Poisson's ratio, elastic constant C12, effective hole mass and Debye temperature of crystals that contain arsenic

Here we look at 14 crystals that contain arsenic. Their Poisson's ratio, elastic constant C12, effective hole mass and Debye temperature were calculated in CP2K 2026.2 with LDA, and the table below shows the results.

```
crystal,Poisson's ratio,C12 (GPa),hole mass (mₑ),elastic Debye temperature (K)
Al3Sb2As (P3m1),0.2596,37.28,0.20,320.15
AlInAsP (P3m1),0.2849,49.89,0.17,332.18
Al2SbAs (P-4m2),0.2591,25.20,0.20,337.05
GaAs (zinc blende),0.2414,52.12,0.06,342.43
Al3SbAs2 (P3m1),0.2583,40.49,0.23,353.14
AlGa2As3 (P3m1),0.2475,44.41,0.11,356.69
GaAlAs2 (P3m1),0.2559,48.78,0.16,360.22
GaAl3As4 (P-43m),0.2549,54.32,0.20,378.54
ZnAl2SiAs4 (I-42m),0.2564,55.67,0.22,382.46
AlGa2As2P (P3m1),0.2493,47.96,0.14,387.55
Al2GaAs2P (I-4m2),0.2560,30.33,0.23,407.29
Al4As3P (P3m1),0.2669,52.61,0.32,417.07
Al4As3P (R3m),0.2602,48.42,0.28,423.82
ZrCoAs (half-Heusler),0.2764,108.79,1.20,453.71
```

- The Poisson's ratio is highest for AlInAsP, at 0.2849, and lowest for GaAs, at 0.2414.
- There is a general tendency in the table for the Poisson's ratio to increase as the effective hole mass increases.
- Contrary to this tendency, Al3SbAs2 has a larger effective hole mass than AlInAsP (0.23 mₑ against 0.17 mₑ), while its Poisson's ratio is lower (0.2583 against 0.2849).
- Averaged over the 6 crystals that contain gallium, the Poisson's ratio comes to 0.2508, compared with 0.2652 for the rest of the table.